## Minimum direct gap and formation energy across a set of crystals of space group C2/m

The table lists minimum direct gap and formation energy for 14 crystals of space group C2/m, all calculated with PBE in Quantum ESPRESSO. Caution: some of these crystals exist only on paper, and calculations like these cannot tell whether all of them can be made.

| crystal | minimum direct gap (eV) | formation energy (eV/atom) |
|---|---|---|
| Cu7AgO4 | 0.51 | −0.3620 |
| YInN2 | 0.45 | −0.6881 |
| Ba2YCu5S6 | 1.11 | −1.1156 |
| Li2AgBr3 | 2.80 | −1.1970 |
| ScIn2Cu3O6 | 1.27 | −1.5290 |
| HfSiSn2O8 | 2.14 | −2.2509 |
| Ta2Zn2O7 | 3.58 | −2.2528 |
| Li2Al3AgO6 | 2.80 | −2.3093 |
| HfTiZn2O6 | 2.56 | −2.4724 |
| TiSi3O8 | 1.77 | −2.6487 |
| LaMg2TaO6 | 3.25 | −2.8309 |
| LaAlSi2O7 | 4.36 | −2.9881 |
| LuAlSi2O7 | 4.94 | −3.0329 |
| ZrTiO4 | 2.90 | −3.2307 |

At the top of the range, LuAlSi2O7 reaches a minimum direct gap of 4.94 eV. At the bottom stands YInN2 with 0.45 eV. Crystals with a higher formation energy mostly have a smaller minimum direct gap, though not without exceptions. Against the trend, the minimum direct gap of Li2AgBr3 (2.80 eV) is larger than that of TiSi3O8 (1.77 eV), even though the formation energy of Li2AgBr3 is higher, −1.1970 eV/atom against −2.6487 eV/atom. On average, the minimum direct gap is 4.03 eV for the 3 crystals that contain aluminium and 2.03 eV for the others.